**Films that contain lanthanum: minimum direct gap, ionisation energy and electron affinity**

Calculated minimum direct gap, ionisation energy and electron affinity of 8 films that contain lanthanum are given below. Method: HSE06. Program: the unnamed code. Geometry relaxation was done separately, with PBEsol.

| crystal | crystal structure | film | minimum direct gap (eV) | ionisation energy (eV) | electron affinity (eV) |
|---|---|---|---|---|---|
| La2MgHfO6(11-20) | – | 11 Å, O at the surface | 5.23 | 6.725 | 1.54 |
| KLaHf2O6(100) | I-42m | 11.4 Å | 5.27 | 6.861 | 1.59 |
| La5As4P(100) | Immm | 4.3 Å | 1.46 | 3.698 | 2.27 |
| La2MgHfSO5(11-20) | – | 11 Å, S at the surface | 4.23 | 7.708 | 3.48 |
| La2MgHfSeO5(11-20) | – | 11 Å, Se at the surface | 3.76 | 7.526 | 3.76 |
| LaBiO4(001) | – | 10 Å, O at the surface | 2.00 | 6.754 | 4.84 |
| La5Bi5Se2O18(001) | – | 10 Å, Se at the surface | 0.94 | 6.285 | 5.34 |
| La5Bi5S2O18(001) | – | 10 Å, S at the surface | 1.25 | 6.589 | 5.34 |

The largest minimum direct gap belongs to KLaHf2O6(100), at 5.27 eV. The smallest belongs to La5Bi5Se2O18(001), at 0.94 eV. As a tendency, minimum direct gap is smaller in crystals whose electron affinity is larger. One exception: La2MgHfSeO5(11-20), with electron affinity 3.76 eV, has a minimum direct gap of 3.76 eV, while La5As4P(100), with electron affinity 2.27 eV, has 1.46 eV. So La2MgHfSeO5(11-20) has the larger electron affinity but its minimum direct gap is larger. The mean minimum direct gap is 4.62 eV among the 4 crystals that contain hafnium and 1.41 eV among the others.